**Calculated minimum direct gaps of crystals of three elements**

Below are 13 crystals of three elements. Their minimum direct gaps come from PBE calculations run in GPAW. Before these calculations, the structures had been relaxed with PBEsol. The mean atomic mass is read off the formula, so it does not depend on the calculations.

| crystal | structure | minimum direct gap (eV) | mean atomic mass (u) |
|---|---|---|---|
| In5SbP4 | I-4 | 0.41 | 81.98 |
| Cu4NCl | P-43m | 0.98 | 50.61 |
| AlBiS3 | R3c | 1.77 | 66.43 |
| TaVO5 | Pmc2_1 | 1.90 | 44.56 |
| SiPb6O8 | P6_3mc | 2.34 | 93.29 |
| LaTaO4 | P-4m2 | 2.56 | 63.98 |
| Li4SnO4 | P-1 | 2.65 | 23.39 |
| GaAlN2 | R-3m | 2.90 | 31.18 |
| SnSiO4 | F-43m | 2.93 | 35.13 |
| CaMg3H8 | Immm | 3.39 | 10.09 |
| Rb2MoO4 | C2/m | 4.52 | 47.27 |
| GaNO4 | I-4 | 5.09 | 24.62 |
| MgSiO3 | Pnma | 5.95 | 20.08 |

No crystal here has a minimum direct gap above that of MgSiO3, which is 5.95 eV, and none has one below that of In5SbP4, which is 0.41 eV. In most cases a crystal whose mean atomic mass is higher than another's has a minimum direct gap that is smaller. Rb2MoO4 and Li4SnO4 go the other way. Although the mean atomic mass of Rb2MoO4 is higher (47.27 u versus 23.39 u), its minimum direct gap of 4.52 eV is larger than the 2.65 eV found for Li4SnO4. Split by whether they contain oxygen, the crystals give mean minimum direct gaps of 3.49 eV (the 8 that do) and 1.89 eV (the rest).